Log entry, crystals that contain rubidium: mean nearest-neighbour distance and density

We ran MACE-MPA-0+D3(BJ) calculations in MACE on 17 crystals that contain rubidium and collected their mean nearest-neighbour distance and density in the table below. We list the mean atomic mass for reference only, since it comes from the formula and not from the calculations.

```
crystal            structure  mean nearest-neighbour distance (Å)  mean atomic mass (u)  density (g/cm³)
RbK5Cl6                 C2/m                               3.1222                 41.14             2.15
RbKS3                 Cmc2_1                               2.5522                 44.15             2.57
RbCuH2O2                  C2                               1.4142                 30.50             3.17
Rb2ZnNiCl6             P-3m1                               2.6334                 50.77             3.34
Rb2LiFeF6              P-3m1                               2.1884                 34.77             3.51
Rb2KFeF6               Fm-3m                               2.2552                 37.99             3.52
Rb2PtCl4              P4/mmm                               2.6209                 72.55             3.78
Cs2RbI3               I4/mmm                               3.7143                122.00             3.80
RbLaS2                  R-3m                               3.0134                 72.12             3.98
Rb2TeBr6               Fm-3m                               2.9640                 86.44             4.08
CsRbO2                  Pmmn                               2.2115                 62.59             4.19
CsRbPb2Br6            P4/mmm                               3.1997                111.22             4.43
RbPbI3      cubic perovskite                               3.4105                134.67             4.47
RbNbWO6                 Imma                               2.0763                 50.91             5.34
Rb3TaNb2O9                Cm                               2.1032                 51.14             6.16
RbHfAgTe3             P2_1/m                               2.9412                125.77             6.83
RbLaAu4O8                I-4                               2.1119                 81.45             9.22
```

- There is a rough trend in the table: a higher mean atomic mass mostly comes with a higher density.
- An exception to watch for is Cs2RbI3. Its mean atomic mass of 122.00 u is above the 51.14 u of Rb3TaNb2O9, and still its density (3.80 g/cm³) is lower than that of Rb3TaNb2O9 (6.16 g/cm³).
- For Cs2RbI3 the atoms are heavier than for Rb3TaNb2O9, yet Cs2RbI3 is less dense. The reason is that they take up more room, 53.3 Å³ per atom compared with 13.8 Å³, and density is mean atomic mass over volume per atom.
- We see the same kind of break with Rb2PtCl4 and RbNbWO6 too. For mean atomic mass, Rb2PtCl4 has 72.55 u and RbNbWO6 has 50.91 u, so the mean atomic mass of Rb2PtCl4 is higher. For density, however, Rb2PtCl4 has 3.78 g/cm³ and RbNbWO6 has 5.34 g/cm³, which means the density of Rb2PtCl4 is lower.
- The lower density of Rb2PtCl4 compared with RbNbWO6, despite its heavier atoms, comes from the room they take up: 31.9 Å³ per atom against 15.8 Å³. Density is the mean atomic mass divided by the volume per atom, so nothing else is needed to explain it.
- The highest density belongs to RbLaAu4O8, with 9.22 g/cm³, and the lowest density to RbK5Cl6, with 2.15 g/cm³.
- The mean density is 2.75 g/cm³ among the 3 crystals that contain potassium and 4.74 g/cm³ among the rest.